We calculated the bulk modulus, Poisson's ratio, birefringence and minimum optical phonon frequency of 7 crystals of space group P312 that contain oxygen with PBEsol, using VASP 6.6.1, and the results are given below.

| crystal | bulk modulus (GPa) | Poisson's ratio | birefringence, extraordinary less ordinary index | min. optical phonon at Γ (cm⁻¹) |
|---|---|---|---|---|
| GaBiSO6 | 165 | 0.3100 | 0.060 | 91.36 |
| CdMoSiO6 | 141 | 0.3304 | -0.275 | -39.19 |
| BaBiAsO6 | 91 | 0.3164 | -0.330 | 89.30 |
| SrPtTeO6 | 105 | 0.3094 | -0.442 | 124.88 |
| GaBiTeO6 | 145 | 0.3056 | 0.012 | 107.87 |
| BaTaSbO6 | 92 | 0.3138 | -0.249 | 88.39 |
| CaBiAsO6 | 102 | 0.2921 | -0.360 | 103.11 |

Crystals with a higher Poisson's ratio mostly had a lower minimum optical phonon frequency. SrPtTeO6 and CaBiAsO6 went against this. SrPtTeO6 had the higher Poisson's ratio, 0.3094 against 0.2921, but its minimum optical phonon frequency, 124.88 cm⁻¹, was higher than the 103.11 cm⁻¹ of CaBiAsO6. For minimum optical phonon frequency, the extremes were SrPtTeO6 at 124.88 cm⁻¹ and CdMoSiO6 at -39.19 cm⁻¹.

The phonon frequencies were tabulated with imaginary values given as negative numbers, so a negative entry marked the structure as not stable in this form.